Using VASP 6.6.1 with PBE, we computed the ionisation energy, band gap and surface energy for a set of 14 films that contain indium, listed in the table that follows.

```
crystal	crystal structure	film	ionisation energy (eV)	band gap (eV)	surface energy (J/m²)
GaInS3(10-10)	R32	5.6 Å	6.361	1.9	-0.009
NaInF4(11-20)	R-3m	5.8 Å	8.942	4.4	0.223
Al2GaIn2P5(11-20)	R3m	4.0 Å	5.703	2.0	0.534
YScInN3(010)	Imm2	9.5 Å	3.881	1.3	0.871
AlInS3(10-10)	R-3	5.5 Å	6.368	1.7	0.178
InBBiAs(11-20)	R3m	4.1 Å	4.722	0.8	0.299
Al3Ga2InSb6(10-10)	P31m	13.3 Å	4.794	0.8	0.419
ScAlInN3(11-20)	P3m1	9.4 Å	4.505	0.4	1.829
InN(110)	zinc blende	7.1 Å	5.264	0.6	1.250
GaInTeSe(100)	C2	12.7 Å	5.083	0.8	0.067
InAlN2(110)	I-42d	5.0 Å	4.985	0.6	1.746
AlInSbP(11-20)	R3m	4.3 Å	5.343	1.6	0.283
In2BiSb(11-20)	R3m	9.5 Å	4.339	0.4	0.285
AlIn4SbP4(010)	Cm	4.2 Å	5.363	1.7	0.431
```

Sorting the table by band gap shows that the ionisation energy mostly increases along with it, in the sense that a larger band gap tends to go with a higher ionisation energy. Compare YScInN3(010) with InN(110): the band gap is larger for YScInN3(010) (1.3 eV against 0.6 eV), while the ionisation energy is lower (3.881 eV against 5.264 eV).